Here we have 7 crystals that contain selenium, and the table gives their volume per atom and band gap as we calculate them with PBE in VASP.

```
crystal	volume per atom (Å³)	band gap (eV)
V2Se5 (Cmmm)	26.0	0.000
W3SeO12 (Pmmm)	13.4	0.000
GaInSe2 (P2/m)	24.0	0.000
Cd5HgSe4S2 (P3m1)	28.7	0.257
Mg2SnSe3 (Immm)	23.5	0.660
Al2Se3 (C2/m)	22.8	0.741
Zn3PbTeSe2S (Pm)	27.7	1.183
```

In this table, band gap and volume per atom don't track each other in any clear way. PBE tends to give band gaps that are smaller than measured. Keep in mind that PBE usually makes volumes slightly too large and densities slightly too small.